Maximum gap near the Fermi level and defect formation energy were calculated for 11 aluminium vacancies with r2SCAN in VASP and are collected below.

| crystal | crystal structure | defect | max. gap near the Fermi level (eV) | defect formation energy (eV) |
|---|---|---|---|---|
| Cs3AlF6 | Fm-3m | Al vacancy, cell of 39 atoms | 6.128 | 17.91 |
| Al2O3 | R-3 | Al vacancy (site 2 of 3), cell of 39 atoms | 6.417 | 13.69 |
| TaNb3Al4O16 | Immm | Al vacancy (site 1 of 2), cell of 23 atoms | 1.788 | 13.10 |
| BaAlBO3F2 | P-62c | Al vacancy, cell of 47 atoms | 5.649 | 12.87 |
| ScAl2BiO6 | R3 | Al vacancy (site 2 of 2), cell of 39 atoms | 3.661 | 10.38 |
| Al3Ga2InN6 | Pm | Al vacancy (site 2 of 3), cell of 23 atoms | 0.574 | 8.82 |
| ScAlN2 | C2/m | Al vacancy (site 2 of 2), cell of 23 atoms | 1.419 | 8.17 |
| MnAl2O4 | spinel | Al vacancy, cell of 55 atoms | 3.065 | 8.12 |
| Y3AlN4 | P-43m | Al vacancy, cell of 31 atoms | 1.798 | 7.03 |
| Al4As3P | Amm2 | Al vacancy (next to 3 As and 1 P), cell of 63 atoms | 1.442 | 5.04 |
| InAlSb2 | P-4m2 | Al vacancy, cell of 31 atoms | 0.739 | 2.95 |

- The Al vacancy in Al2O3 has the largest maximum gap near the Fermi level in the table, 6.417 eV. The Al vacancy in Al3Ga2InN6 has the smallest, 0.574 eV.
- In most rows a higher defect formation energy goes with a larger maximum gap near the Fermi level.
- The Al vacancy in Al3Ga2InN6 and the Al vacancy in Y3AlN4 go against the trend. Defect formation energy: 8.82 eV and 7.03 eV. Maximum gap near the Fermi level: 0.574 eV and 1.798 eV, so the maximum gap near the Fermi level of the Al vacancy in Al3Ga2InN6 is smaller.
- Another exception: the defect formation energy of the Al vacancy in TaNb3Al4O16 is higher than that of the Al vacancy in ScAl2BiO6 (13.10 eV vs. 10.38 eV), yet the maximum gap near the Fermi level of the Al vacancy in TaNb3Al4O16 is smaller (1.788 eV vs. 3.661 eV).
- Pair the Al vacancy in TaNb3Al4O16/the Al vacancy in BaAlBO3F2. Defect formation energy: 13.10 eV/12.87 eV, nearly equal. Maximum gap near the Fermi level: 1.788 eV/5.649 eV, clearly apart.